For 8 crystals that contain niobium, the table gives the Young's modulus and volume per atom as calculated with PET-OMat-S in UPET 0.3.1.

```
crystal             Young's modulus (GPa)  volume per atom (Å³)
TiNbCrN3 (P-3m1)                      313                 9.789
TaNb2C3 (Amm2)                        249                11.704
NbCo2ReP2 (Pmn2_1)                    288                12.386
Ti3NbSi4 (Pmm2)                       173                15.292
Ta2NbMoP4 (Pm)                        228                15.935
TiNbMo2 (Cmmm)                        116                16.457
Nb3AsP2 (Fdd2)                        249                16.735
ScNbGe2 (Pmn2_1)                      150                17.963
```

A larger volume per atom generally goes with a lower Young's modulus. Nb3AsP2 and Ti3NbSi4 run against this tendency. Nb3AsP2 has the larger volume per atom, 16.735 Å³ against 15.292 Å³, but its Young's modulus, 249 GPa, is higher than the 173 GPa of Ti3NbSi4. For TiNbMo2, the volume per atom is 16.457 Å³ and the Young's modulus is 116 GPa. For Nb3AsP2, these are 16.735 Å³ and 249 GPa. The volume per atom is nearly the same, the Young's modulus clearly is not.